Calculated minimum direct gaps of crystals that contain hafnium

For 9 crystals that contain hafnium, the table gives the minimum direct gaps. These are calculated values, obtained with optB86b-vdW+U in VASP. The geometries used here come from an earlier relaxation with PBE, not with the method that produced the tabulated values. The mean atomic mass column is derived from the formula and is not a computed property.

| crystal | structure | minimum direct gap (eV) | mean atomic mass (u) |
|---|---|---|---|
| Zr2HfTiSe8 | Amm2 | 0.9 | 86.71 |
| Hf3TiO8 | P4/mmm | 1.9 | 59.28 |
| ZrHfO4 | C2/m | 4.3 | 55.62 |
| Zr2HfTiS8 | Amm2 | 1.5 | 55.44 |
| HfZn2SnO6 | R3 | 2.8 | 52.40 |
| HfTiO4 | C2/m | 3.4 | 48.39 |
| Zr2HfTiO8 | Amm2 | 3.4 | 44.73 |
| Zr2HfTiO8 | P-4m2 | 2.7 | 44.73 |
| HfGe3O8 | C2/m | 1.7 | 43.70 |

- The largest minimum direct gap in the table belongs to ZrHfO4, at 4.3 eV. At the other end, Zr2HfTiSe8 has the smallest minimum direct gap, at 0.9 eV.
- If you sort the entries by minimum direct gap, the mean atomic mass does not follow any clear pattern.
- The minimum direct gap declines steadily through Zr2HfTiO8 (Amm2) 3.4 eV, Zr2HfTiS8 1.5 eV, Zr2HfTiSe8 0.9 eV, where only one element changes, each time to the next one down the same group.